Below are 9 point defects in crystals that contain oxygen. The columns give their maximum atomic spin moment and maximum gap near the Fermi level. These values come from PBE+D3 calculations in SIESTA. A separate relaxation with PBE gave the crystal structures.

\begin{tabular}{lrrrr}
\hline
crystal & crystal structure & defect & max. spin moment of an atom (μB) & max. gap near the Fermi level (eV) \\
\hline
Al2O3 & C2/m & Al vacancy (6-fold site), cell of 29 atoms & 0.538 & 4.527 \\
SiO2 & P3\_121 & Si vacancy, cell of 26 atoms & 0.959 & 4.122 \\
Mg2GeSnO6 & R3 & Mg vacancy (site 1 of 2), cell of 39 atoms & 0.332 & 2.700 \\
Mg4ZnO5 & R-3m & N-doped, cell of 40 atoms & 0.554 & 2.519 \\
La2O3 & P-3m1 & N-doped, cell of 30 atoms & 0.859 & 2.502 \\
Al2GaInO6 & R3 & Cd-doped, cell of 40 atoms & 0.133 & 2.307 \\
Mg4SiGeO8 & P3m1 & 25\% Ag & 0.425 & 2.290 \\
MgGe2O5 & Pc & P-doped, cell of 32 atoms & 0.638 & 0.585 \\
Zn3Ga2O6 & R3m & 16.7\% N & 0.777 & 0.400 \\
\hline
\end{tabular}

The maximum gap near the Fermi level ranges from 0.400 eV to 4.527 eV. The low end is Zn3Ga2O6 with 16.7% N. The high end is the Al vacancy in Al2O3. No clear link between the maximum gap near the Fermi level and the maximum atomic spin moment appears in this table.